**Density of states near the Fermi level, density and mean nearest-neighbour distance of crystals that contain carbon: calculated values**

The table lists the density of states near the Fermi level, density and mean nearest-neighbour distance of 7 crystals that contain carbon, as calculated with LAK in VASP 6.6.1.

\begin{tabular}{lrrrr}
\hline
crystal & structure & DOS within 0.2 eV of the Fermi level (states/eV per atom) & density (g/cm³) & mean nearest-neighbour distance (Å) \\
\hline
HfTa4C5 & C2/m & 0.252 & 13.8 & 2.2418 \\
Ge3C & P3m1 & 0.061 & 5.3 & 2.1732 \\
Nb4CN3 & Cmmm & 0.370 & 7.9 & 2.1950 \\
Nb2CN & P-3m1 & 0.430 & 7.9 & 2.2292 \\
Hf2Ta2NbC5 & Imm2 & 0.282 & 12.2 & 2.2608 \\
KC2 & I4/mmm & 1.296 & 1.6 & 1.8350 \\
TiNbW2C4 & Pmm2 & 0.503 & 10.4 & 2.1962 \\
\hline
\end{tabular}

The largest mean nearest-neighbour distance in the table is found for Hf2Ta2NbC5 (2.2608 Å), the smallest for KC2 (1.8350 Å). A tendency is seen for the density to rise with the mean nearest-neighbour distance: a larger mean nearest-neighbour distance mostly goes with a higher density.

Against the trend, a larger mean nearest-neighbour distance is found for Nb2CN than for TiNbW2C4 (2.2292 Å and 2.1962 Å), whereas the density of Nb2CN is lower: 7.9 g/cm³, compared with 10.4 g/cm³. Although HfTa4C5 and Nb2CN have almost equal mean nearest-neighbour distances (2.2418 Å and 2.2292 Å), their densities are clearly different, at 13.8 g/cm³ and 7.9 g/cm³.